## Maximum gap near the Fermi level and distance to the site's neighbours of point defects in crystals that contain tungsten

We use VASP 6.6.1 with LDA to calculate the maximum gap near the Fermi level and distance to the site's neighbours of 7 point defects in crystals that contain tungsten. The table shows the results.

```
crystal  crystal structure                                                                defect  max. gap near the Fermi level (eV)  mean distance to neighbours (Å)
Ba3W2O9               R-3c                                             K-doped, cell of 28 atoms                               3.475                             2.92
WSe2              P6_3/mmc  Bi-doped, −0.5% biaxial strain in the (0001) plane, cell of 24 atoms                               0.712                             2.85
WMoSe3S               P3m1                                                                25% Bi                               0.774                             2.83
WMoS4                P-3m1                                                              4.17% Cl                               0.380                             2.48
WSeS                 P-3m1                                                               12.5% P                               0.578                             2.42
WO3                 P4/nmm    F-doped, −0.8% biaxial strain in the (001) plane, cell of 32 atoms                               0.622                             1.98
WMoO6                 P4mm                                            Nb-doped, cell of 32 atoms                               0.410                             1.96
```

At 2.92 Å, the distance to the site's neighbours of K-doped Ba3W2O9 is the largest distance to the site's neighbours in the table. The smallest distance to the site's neighbours belongs to Nb-doped WMoO6, with 1.96 Å. The maximum gap near the Fermi level and the distance to the site's neighbours mostly rise together: a larger maximum gap near the Fermi level usually comes with a larger distance to the site's neighbours. The trend breaks for F-doped WO3 and WMoS4 with 4.17% Cl. Although the maximum gap near the Fermi level of F-doped WO3 is larger (0.622 eV, compared with 0.380 eV for WMoS4 with 4.17% Cl), the distance to the site's neighbours of F-doped WO3 is smaller (1.98 Å, compared with 2.48 Å). If we split the table, the 3 crystals that contain selenium reach a mean distance to the site's neighbours of 2.70 Å, and the rest reach 2.33 Å.